Table of surface energy and mean nearest-neighbour distance: films that contain silicon

Using SevenNet 0.13.0, the surface energy and mean nearest-neighbour distance of 11 films that contain silicon were calculated with SevenNet-0. The results are set out in the table below.

| crystal | crystal structure | film | surface energy (J/m²) | mean nearest-neighbour distance (Å) |
|---|---|---|---|---|
| Si2GeC(100) | Pmn2_1 | 8.4 Å | 0.85 | 2.0000 |
| ThSiO4(110) | I4_1/amd | 7.6 Å | 1.10 | 1.7687 |
| Ge2SiN4(010) | P2_1/m | 4.5 Å | 2.09 | 1.7410 |
| TaSi2(0001) | P6_422 | 8.8 Å | 1.54 | 2.5519 |
| SiSn(100) | I-4m2 | 10.7 Å | 0.25 | 2.8173 |
| MoSi2(001) | I4/mmm | 3.9 Å | 1.57 | 2.5979 |
| Hf2SiC(100) | Imm2 | 6.2 Å | 1.90 | 2.1320 |
| CoRuSi2(100) | P2_1 | 13.8 Å | 1.86 | 2.3257 |
| MoSiGe(100) | I4mm | 6.5 Å | 1.28 | 2.5830 |
| Si3PbC4(11-20) | P3m1 | 4.9 Å | 1.23 | 1.8474 |
| ZnCo3Si5(11-20) | P3m1 | 3.8 Å | 1.21 | 2.2876 |

Ordering the crystals by surface energy does not bring any evident order to their mean nearest-neighbour distance. Of all the crystals listed, Ge2SiN4(010) has the highest surface energy (2.09 J/m²) and SiSn(100) the lowest (0.25 J/m²).